### Table of mean nearest-neighbour distance, longitudinal speed of sound and formation energy for crystals of space group Imm2

For 19 crystals of space group Imm2, the table gives mean nearest-neighbour distance, longitudinal speed of sound and formation energy as calculated with PBE in VASP.

\begin{tabular}{lrrr}
\hline
crystal & mean nearest-neighbour distance (Å) & longitudinal speed of sound (km/s) & formation energy (eV/atom) \\
\hline
Si2N2O & 1.68 & 9.443 & -1.610 \\
TiMoN2 & 2.16 & 9.309 & -1.051 \\
Al3PN2 & 1.99 & 9.225 & -0.952 \\
MgZn2TeS2 & 2.45 & 4.600 & -0.798 \\
AlGa4P5 & 2.38 & 6.285 & -0.463 \\
Al3SbP2 & 2.43 & 6.268 & -0.431 \\
Ga3AsP2 & 2.40 & 5.523 & -0.392 \\
Al3SbAs2 & 2.52 & 5.312 & -0.361 \\
Cd2HgTe3 & 2.87 & 2.902 & -0.358 \\
Ga3SbAsP & 2.49 & 4.687 & -0.260 \\
GaIn4As5 & 2.60 & 4.049 & -0.253 \\
GaIn4As3P2 & 2.58 & 4.339 & -0.246 \\
In5AsP4 & 2.59 & 4.554 & -0.233 \\
Mg6SiGeSn & 2.79 & 5.848 & -0.194 \\
Al3Ga2Sb4As & 2.64 & 4.488 & -0.193 \\
Al2In3Sb3As2 & 2.69 & 4.019 & -0.178 \\
In3SbAsP & 2.68 & 3.905 & -0.165 \\
Al2GaIn2Sb5 & 2.72 & 3.910 & -0.135 \\
Si3Ge2Sn & 2.46 & 5.644 & 0.086 \\
\hline
\end{tabular}

As a rule, where the longitudinal speed of sound is higher, the mean nearest-neighbour distance is smaller. Mg6SiGeSn and GaIn4As3P2 run against this: Mg6SiGeSn has the higher longitudinal speed of sound (5.848 km/s against 4.339 km/s), yet its mean nearest-neighbour distance is larger (2.79 Å against 2.58 Å). The longitudinal speed of sound hardly differs between Si2N2O (9.443 km/s) and TiMoN2 (9.309 km/s), while the mean nearest-neighbour distance does (1.68 Å against 2.16 Å).